# Computed density and volume per atom in a set of crystals with the rock-salt structure that contain strontium

For 6 crystals with the rock-salt structure that contain strontium, the density and volume per atom were calculated with PBE, using VASP. The results are given in the following table. Unlike the other columns, the mean atomic mass was not calculated but derived from the formula.

| crystal | mean atomic mass (u) | density (g/cm³) | volume per atom (Å³) |
|---|---|---|---|
| RbSr | 87 | 1.8 | 80.0 |
| SrB | 49 | 3.1 | 26.5 |
| SrTi | 68 | 3.3 | 34.2 |
| SrTe | 108 | 4.7 | 38.0 |
| SrNb | 90 | 4.7 | 31.6 |
| SrO | 52 | 4.9 | 17.6 |

Among these crystals the volume per atom is largest for RbSr (80.0 Å³) and smallest for SrO (17.6 Å³). The data show that a higher mean atomic mass is usually found alongside a larger volume per atom. RbSr and SrTe do not follow the tendency. The volume per atom is 80.0 Å³ for RbSr and 38.0 Å³ for SrTe, so larger for RbSr, while the mean atomic mass of RbSr (87 u) is lower than that of SrTe (108 u).